# Computed minimum optical phonon frequency, transverse speed of sound and Young's modulus: crystals that contain silicon

Listed below are 12 crystals that contain silicon together with their minimum optical phonon frequency, transverse speed of sound and Young's modulus. All values were calculated with PET-OMat-S using UPET.

| crystal | min. optical phonon at Γ (cm⁻¹) | transverse speed of sound (km/s) | Young's modulus (GPa) |
|---|---|---|---|
| Ta2CoNiSi2 (R3m) | 105 | 3.05 | 238 |
| Nb4Co4SiGe3 (P-43m) | 135 | 3.47 | 236 |
| NbCrWSi6 (I4mm) | 119 | 4.57 | 340 |
| Co2Pt2SiGe3 (Pm) | 75 | 2.55 | 181 |
| Li2La2GaSi2 (Cmc2_1) | 59 | 2.90 | 93 |
| Ni3Pt3SiGe2 (Pm) | 67 | 1.80 | 113 |
| Hf4Si3Ge (P2/m) | −78 | 2.00 | 108 |
| SiGeSn2 (P-4m2) | 55 | 2.53 | 76 |
| Si8Ge3C5 (Cm) | 82 | 4.76 | 209 |
| TiNbSiGe (Cm) | 78 | 3.00 | 146 |
| Zr4Si3Ge (P2/m) | −109 | 2.29 | 83 |
| V2SiN (P4/mmm) | −293 | 3.67 | 181 |

In general, the minimum optical phonon frequency is higher where the Young's modulus is higher. This does not hold for every pair. V2SiN has a higher Young's modulus than Li2La2GaSi2 (181 GPa against 93 GPa), but a lower minimum optical phonon frequency (−293 cm⁻¹ against 59 cm⁻¹). The highest minimum optical phonon frequency in the table is found for Nb4Co4SiGe3 (135 cm⁻¹), the lowest for V2SiN (−293 cm⁻¹). In the table of phonon frequencies, imaginary frequencies are listed as negative numbers. Where such a value appears, the structure is not stable in the form given.